# Mean nearest-neighbour distance and Debye temperature computed for crystals of space group Cm that contain sulfur

For 13 crystals of space group Cm that contain sulfur, the table gives the mean nearest-neighbour distance and Debye temperature as calculated in MACE at the MACE-MPA-0 level. The column for mean atomic mass comes from the formula, not from the calculations.

| crystal | mean nearest-neighbour distance (Å) | elastic Debye temperature (K) | mean atomic mass (u) |
|---|---|---|---|
| Hg2SeS | 2.6323 | 145.5 | 128.05 |
| Hg3SeS2 | 2.6187 | 149.3 | 124.14 |
| Sn4Te2SeS5 | 2.6759 | 214.7 | 80.78 |
| Sn4Se5S3 | 2.6639 | 224.2 | 80.49 |
| Cu2HgSnSeS3 | 2.3914 | 218.2 | 77.69 |
| Zn4Cd2Te2SeS3 | 2.4835 | 218.4 | 76.39 |
| Zn4Cd2TeSe2S3 | 2.4606 | 230.6 | 72.34 |
| Zn2CdHgS4 | 2.4118 | 238.2 | 71.50 |
| MnIn2AgSeS3 | 2.4789 | 174.8 | 70.95 |
| ZnNiSeS | 2.3129 | 256.1 | 58.78 |
| CdCu2SiSeS3 | 2.2762 | 284.1 | 55.34 |
| Zr2Ti2SeS7 | 2.4651 | 311.5 | 48.46 |
| Al2GaInS6 | 2.3278 | 347.8 | 43.09 |

Of all entries, Al2GaInS6 has the highest Debye temperature (347.8 K) and Hg2SeS the lowest Debye temperature (145.5 K). Compared pair by pair, the crystal whose Debye temperature is higher usually has the lower mean atomic mass. The tendency does not hold for Sn4Se5S3 and MnIn2AgSeS3. Although Sn4Se5S3 has a higher Debye temperature (224.2 K against 174.8 K), its mean atomic mass of 80.49 u is higher than the 70.95 u of MnIn2AgSeS3. For the 4 entries that contain mercury, the mean Debye temperature comes to 187.8 K. The other entries average 251.4 K.